## Calculated formation energies of crystals that contain tungsten

The table below lists the formation energies of 15 crystals that contain tungsten, as calculated with PBEsol in GPAW. While the other values are calculated, the mean atomic mass is simply obtained from the chemical formula.

| crystal | structure | mean atomic mass (u) | formation energy (eV/atom) |
|---|---|---|---|
| TiWSi4 | Amm2 | 57 | -0.316 |
| WMo2O9 | P-3m1 | 43 | -1.973 |
| MnWB2 | Amm2 | 65 | -0.455 |
| VW4C5 | P-6m2 | 85 | -0.224 |
| Ti3Al2W3C4 | P3m1 | 66 | -0.552 |
| NbWGe4 | C2/m | 95 | -0.231 |
| WMoS6 | P4/mmm | 59 | -0.042 |
| WO3 | P2_1/c | 58 | -2.196 |
| W2MoSe9 | Cmmm | 98 | 0.178 |
| WTeO6 | Cmmm | 51 | -1.545 |
| TiWSi2 | Pmc2_1 | 72 | -0.439 |
| WSeO6 | Pmm2 | 45 | -1.087 |
| CrWMo2O12 | P1 | 39 | -1.900 |
| Ta2W3MoB2P2 | Pm | 109 | -0.414 |
| Hf6Ga2W | P-62m | 155 | -0.196 |

Among all entries, W2MoSe9 shows the highest formation energy and WO3 the lowest formation energy, with values of 0.178 eV/atom and -2.196 eV/atom respectively. The two properties tend to move together: where the mean atomic mass is higher, the formation energy is usually higher too. The tendency does not hold for Ta2W3MoB2P2 and WMoS6. Here the crystal with the higher mean atomic mass is Ta2W3MoB2P2 (109 u against 59 u), but the formation energy of Ta2W3MoB2P2 (-0.414 eV/atom) is lower than that of WMoS6 (-0.042 eV/atom). With mean atomic mass values of 59 u and 58 u, WMoS6 and WO3 are close in this respect, but their formation energy values of -0.042 eV/atom and -2.196 eV/atom set them clearly apart. Calculations of this kind do not show whether all of these crystals can be made, and some of them exist only on paper.